Calculated values of effective electron mass and band gap across crystals that contain silicon

The table below lists the calculated effective electron mass and band gap of 9 crystals that contain silicon. All values were obtained with PBE in VASP 6.6.1. All structures had previously been relaxed with PBEsol, a different method from the one used for the properties.

```json
[
  {"crystal": "Li4Hg2SiGeO8", "structure": "Pm", "electron mass (mₑ)": 0.35, "band gap (eV)": 1.47},
  {"crystal": "HfSiGe2O8", "structure": "Pm", "electron mass (mₑ)": 0.40, "band gap (eV)": 1.88},
  {"crystal": "Hf3SiGe2N8", "structure": "Pm", "electron mass (mₑ)": 0.42, "band gap (eV)": 2.02},
  {"crystal": "HfSiSn2O8", "structure": "Cmm2", "electron mass (mₑ)": 0.32, "band gap (eV)": 2.09},
  {"crystal": "SnSiO4", "structure": "C2", "electron mass (mₑ)": 0.62, "band gap (eV)": 2.62},
  {"crystal": "Li2Si2O5", "structure": "I4_1/a", "electron mass (mₑ)": 0.67, "band gap (eV)": 4.29},
  {"crystal": "ZrSiGeO6", "structure": "P2", "electron mass (mₑ)": 0.75, "band gap (eV)": 4.60},
  {"crystal": "Si3N4", "structure": "P31c", "electron mass (mₑ)": 0.70, "band gap (eV)": 4.69},
  {"crystal": "HfSiO4", "structure": "P2", "electron mass (mₑ)": 0.59, "band gap (eV)": 4.74}
]
```

The band gap ranges from 1.47 eV for Li4Hg2SiGeO8 up to 4.74 eV for HfSiO4. Crystals with a larger band gap tend to have a larger effective electron mass as well. The trend does not hold for HfSiSn2O8 and HfSiGe2O8. Although the band gap of HfSiSn2O8, 2.09 eV, is larger than that of HfSiGe2O8, 1.88 eV, its effective electron mass is smaller, at 0.32 mₑ against 0.40 mₑ. HfSiO4 and Li2Si2O5 likewise do not follow the pattern: with a band gap of 4.74 eV, HfSiO4 lies above Li2Si2O5 at 4.29 eV, but the effective electron mass of HfSiO4, 0.59 mₑ, is smaller than the 0.67 mₑ found for Li2Si2O5. The 4 crystals that contain germanium have a mean band gap of 2.49 eV, while the others average 3.69 eV.